### Minimum direct gap and electron affinity computed for films that contain sulfur

Here are 12 films that contain sulfur with their minimum direct gap and electron affinity. The values were calculated with LDA, using GPAW 26.7.0. The crystal structures themselves had been relaxed beforehand with a different method, r2SCAN.

\begin{tabular}{lrrrr}
\hline
crystal & crystal structure & film & minimum direct gap (eV) & electron affinity (eV) \\
\hline
NaHS(001) & P2\_1/m & 11.6 Å & 3.03 & 2.50 \\
Ca3SeS2(11-20) & P-6m2 & 8.0 Å & 2.16 & 2.73 \\
MgZn2CdS4(010) & Cm & 3.9 Å & 2.99 & 3.60 \\
KSbS2(001) & C2/c & 14.6 Å & 1.25 & 3.71 \\
ZnS(110) & zinc blende & 9.5 Å & 2.22 & 4.00 \\
BaAg2SnS4(010) & I222 & 3.6 Å & 1.97 & 4.11 \\
CdZnS2(11-20) & P3m1 & 7.9 Å & 1.96 & 4.37 \\
TlS(100) & I4/mcm & 3.8 Å & 1.20 & 4.55 \\
CdS(11-20) & wurtzite & 8.3 Å & 1.69 & 4.64 \\
ZrSO(100) & P4/nmm & 9.0 Å & 1.57 & 4.68 \\
ZrSnS4(110) & Imma & 5.1 Å & 1.20 & 5.06 \\
HfSnS4(110) & Imma & 10.4 Å & 0.97 & 5.36 \\
\hline
\end{tabular}

NaHS(001) has the largest minimum direct gap in the table, at 3.03 eV. The smallest minimum direct gap belongs to HfSnS4(110), at 0.97 eV. The electron affinity and the minimum direct gap mostly move in opposite directions here, with a larger electron affinity usually meaning a smaller minimum direct gap.

The tendency does not hold for CdZnS2(11-20) and KSbS2(001). Although CdZnS2(11-20) has a larger electron affinity (4.37 eV against 3.71 eV), its minimum direct gap (1.96 eV) is larger than that of KSbS2(001) (1.25 eV). If you separate out the 3 crystals that contain zinc, their mean minimum direct gap is 2.39 eV, compared with 1.67 eV for the rest.